### Table of calculated density and mean nearest-neighbour distance: crystals that contain tantalum

Listed below are the density and mean nearest-neighbour distance of 16 crystals that contain tantalum, as calculated with LDA in SIESTA.

```json
[
  {"crystal": "CaMg14Ta (P-6m2)", "density (g/cm³)": 2.7, "mean nearest-neighbour distance (Å)": 3.015},
  {"crystal": "TaVSe5 (I4mm)", "density (g/cm³)": 4.2, "mean nearest-neighbour distance (Å)": 2.329},
  {"crystal": "TiTaSe2S2 (C2/m)", "density (g/cm³)": 6.5, "mean nearest-neighbour distance (Å)": 2.459},
  {"crystal": "TaMoSeS3 (P3m1)", "density (g/cm³)": 6.9, "mean nearest-neighbour distance (Å)": 2.440},
  {"crystal": "TaSnSe4 (P-3m1)", "density (g/cm³)": 7.5, "mean nearest-neighbour distance (Å)": 2.648},
  {"crystal": "Ta2PdP3F3 (Cm)", "density (g/cm³)": 7.5, "mean nearest-neighbour distance (Å)": 2.198},
  {"crystal": "BaTaO3 (cubic perovskite)", "density (g/cm³)": 9.2, "mean nearest-neighbour distance (Å)": 2.187},
  {"crystal": "Ta2NbWO8 (Pmmm)", "density (g/cm³)": 9.4, "mean nearest-neighbour distance (Å)": 1.986},
  {"crystal": "Ta4Ge3Sn2C3 (P3m1)", "density (g/cm³)": 9.6, "mean nearest-neighbour distance (Å)": 2.274},
  {"crystal": "TaSeO (Cmmm)", "density (g/cm³)": 9.6, "mean nearest-neighbour distance (Å)": 2.204},
  {"crystal": "TaSnPbC (P3m1)", "density (g/cm³)": 10.6, "mean nearest-neighbour distance (Å)": 2.354},
  {"crystal": "TaNbCN (Imm2)", "density (g/cm³)": 11.5, "mean nearest-neighbour distance (Å)": 2.213},
  {"crystal": "TiTa2Co9 (R3m)", "density (g/cm³)": 11.8, "mean nearest-neighbour distance (Å)": 2.427},
  {"crystal": "Ta2NbCN2 (Amm2)", "density (g/cm³)": 12.2, "mean nearest-neighbour distance (Å)": 2.083},
  {"crystal": "Ta6WGe7 (C2/m)", "density (g/cm³)": 12.4, "mean nearest-neighbour distance (Å)": 2.599},
  {"crystal": "Ta4Ge3 (C2/m)", "density (g/cm³)": 13.1, "mean nearest-neighbour distance (Å)": 2.572}
]
```

- A clear correlation between density and mean nearest-neighbour distance is not found in the present data.
- A similar density does not imply a similar mean nearest-neighbour distance, as shown by Ta2NbCN2 (12.2 g/cm³, 2.083 Å) and Ta6WGe7 (12.4 g/cm³, 2.599 Å).
- Values of the mean nearest-neighbour distance range from 1.986 Å for Ta2NbWO8 to 3.015 Å for CaMg14Ta.